## Sheets that contain tellurium: energy above the bulk and layer spacing

Below are 8 sheets that contain tellurium with their energy above the bulk and layer spacing, all calculated with PBE+D3(BJ) using Quantum ESPRESSO.

| crystal | form | energy above the bulk (J/m²) | layer spacing (Å) |
|---|---|---|---|
| BiTeCl | 3 layers | 0.4 | 6.260 |
| SiTe2 | 2 layers | 0.4 | 6.566 |
| HgPbTe2 | 3 layers | 0.4 | 8.274 |
| InTe | 3 layers | 0.3 | 8.690 |
| Bi4TeSe5 | 2 layers | 0.4 | 9.630 |
| InSbTe2Se | 2 layers | 0.5 | 9.632 |
| Bi2Te3 | 3 layers | 0.5 | 10.122 |
| LaTe3 | 2 layers | 0.6 | 13.035 |

The layer spacing ranges from 6.260 Å for BiTeCl to 13.035 Å for LaTe3. Crystals with a higher energy above the bulk mostly have a larger layer spacing. BiTeCl breaks this tendency: its energy above the bulk is higher than that of InTe (0.4 J/m² against 0.3 J/m²), yet its layer spacing is smaller (6.260 Å against 8.690 Å).